A table of maximum shift of a host atom, defect formation energy and outward shift of the neighbours for oxygen vacancies in crystals that contain oxygen

Here are 9 oxygen vacancies in crystals that contain oxygen, each with its maximum shift of a host atom, defect formation energy and outward shift of the neighbours as calculated with SevenNet-l3i5 in SevenNet 0.13.0.

```
crystal     crystal structure                                               defect  max. shift of a host atom (Å)  defect formation energy (eV)  mean outward shift of neighbours (Å)
AlGaO3                     Cm           O vacancy (next to 3 Al), cell of 29 atoms                            0.3                         7.001                                −0.070
MgZnO2                   P3m1            O vacancy (site 1 of 6), cell of 47 atoms                            0.0                         6.682                                 0.044
La3YO6                   P3m1            O vacancy (site 5 of 6), cell of 29 atoms                            0.1                         6.511                                −0.022
Hf5N5O2                  C2/m                          O vacancy, cell of 35 atoms                            0.2                         6.313                                −0.071
SiGeO4                 P2_1/c  O vacancy (next to 1 Ge and 2 Si), cell of 35 atoms                            0.2                         4.944                                 0.024
MgCdSn2O6                  Cm            O vacancy (site 2 of 6), cell of 29 atoms                            0.8                         3.709                                −0.264
ZnSb2O4              P4_2/mbc  O vacancy (next to 2 Sb and 1 Zn), cell of 27 atoms                            0.3                         3.559                                −0.132
RhO2                 P4_2/mnm                          O vacancy, cell of 23 atoms                            0.1                         2.350                                 0.038
BiSbAs2O10                P-1            O vacancy (site 2 of 5), cell of 27 atoms                            0.3                         1.633                                −0.169
```

The largest outward shift of the neighbours belongs to the O vacancy in MgZnO2 (0.044 Å), the smallest outward shift of the neighbours to the O vacancy in MgCdSn2O6 (−0.264 Å). The maximum shift of a host atom mostly goes down as the outward shift of the neighbours goes up. The O vacancy in AlGaO3 and the O vacancy in Hf5N5O2 are an exception. The O vacancy in AlGaO3 has a larger outward shift of the neighbours than the O vacancy in Hf5N5O2 (−0.070 Å and −0.071 Å), but a larger maximum shift of a host atom (0.3 Å and 0.2 Å).